Outward shift of the neighbours, defect formation energy, maximum shift of a host atom and maximum gap near the Fermi level for a set of point defects in crystals that contain phosphorus

The table lists the outward shift of the neighbours, defect formation energy, maximum shift of a host atom and maximum gap near the Fermi level of 15 point defects in crystals that contain phosphorus. All values were calculated with PBEsol in VASP 6.6.1.

<table>
<tr><th>crystal</th><th>crystal structure</th><th>defect</th><th>mean outward shift of neighbours (Å)</th><th>defect formation energy (eV)</th><th>max. shift of a host atom (Å)</th><th>max. gap near the Fermi level (eV)</th></tr>
<tr><td>NiP2O6</td><td>C2/c</td><td>Ni vacancy (site 2 of 2), cell of 35 atoms</td><td>0.25</td><td>3.6</td><td>0.64</td><td>3.1</td></tr>
<tr><td>Al2AsP</td><td>Cm</td><td>As vacancy, −3.6% biaxial strain in the (11-20) plane, cell of 35 atoms</td><td>-0.36</td><td>3.1</td><td>0.55</td><td>0.6</td></tr>
<tr><td>GaIn2P3</td><td>Imm2</td><td>P vacancy (next to 2 Ga and 2 In), cell of 29 atoms</td><td>-0.07</td><td>2.9</td><td>0.49</td><td>0.9</td></tr>
<tr><td>GaAlP2</td><td>R3m</td><td>P vacancy (next to 3 Ga and 1 P), cell of 27 atoms</td><td>-0.13</td><td>2.4</td><td>0.49</td><td>0.8</td></tr>
<tr><td>GaInP2</td><td>R3m</td><td>P vacancy (next to 1 Ga and 3 In), cell of 27 atoms</td><td>-0.23</td><td>2.2</td><td>0.46</td><td>1.2</td></tr>
<tr><td>Na6AsPSe8</td><td>P-4</td><td>Na vacancy (site 1 of 4), cell of 31 atoms</td><td>-0.10</td><td>2.5</td><td>0.45</td><td>0.6</td></tr>
<tr><td>GaBAsP</td><td>R3m</td><td>P vacancy, −1.2% biaxial strain in the (0001) plane, cell of 27 atoms</td><td>0.17</td><td>1.8</td><td>0.45</td><td>0.6</td></tr>
<tr><td>KPH2SO3</td><td>Cm</td><td>H vacancy, cell of 31 atoms</td><td>0.26</td><td>2.4</td><td>0.31</td><td>4.5</td></tr>
<tr><td>AlInSbP</td><td>Pmm2</td><td>P-on-Al antisite, cell of 32 atoms</td><td>-0.01</td><td>1.8</td><td>0.24</td><td>0.3</td></tr>
<tr><td>Ga3AsP2</td><td>I-4m2</td><td>Ga vacancy (next to 4 P), cell of 29 atoms</td><td>-0.19</td><td>4.2</td><td>0.19</td><td>1.0</td></tr>
<tr><td>GaIn3P4</td><td>P-43m</td><td>In-on-Ga antisite, cell of 32 atoms</td><td>0.15</td><td>0.3</td><td>0.15</td><td>0.8</td></tr>
<tr><td>ZnGaPS</td><td>R3m</td><td>P-on-S antisite, cell of 28 atoms</td><td>-0.06</td><td>2.0</td><td>0.09</td><td>1.8</td></tr>
<tr><td>Ga6As5P</td><td>P3m1</td><td>P-on-As antisite (site 1 of 5), cell of 36 atoms</td><td>-0.07</td><td>-0.2</td><td>0.07</td><td>0.6</td></tr>
<tr><td>AlGa2AsP2</td><td>Cm</td><td>P-on-As antisite, cell of 36 atoms</td><td>-0.06</td><td>-0.2</td><td>0.07</td><td>1.4</td></tr>
<tr><td>Al2Ga4As3P3</td><td>Pm</td><td>Ga-on-Al antisite (site 2 of 2), cell of 24 atoms</td><td>0.00</td><td>0.3</td><td>0.01</td><td>1.1</td></tr>
</table>

The maximum shift of a host atom and the defect formation energy tend to rise together. A larger maximum shift of a host atom mostly goes with a higher defect formation energy. The tendency does not hold for the P vacancy in GaAlP2 and the Ga vacancy in Ga3AsP2. The maximum shift of a host atom of the P vacancy in GaAlP2 is larger (0.49 Å, against 0.19 Å for the Ga vacancy in Ga3AsP2). Its defect formation energy is lower (2.4 eV, against 4.2 eV). The maximum shift of a host atom is largest for the Ni vacancy in NiP2O6 (0.64 Å) and smallest for the Ga-on-Al antisite in Al2Ga4As3P3 (0.01 Å). The mean maximum shift of a host atom is 0.25 Å for the crystals that contain gallium. There are 10 of them. The mean for all other crystals is 0.44 Å.

We treat neutral defects only. The energies assume exchange of atoms with the pure elements.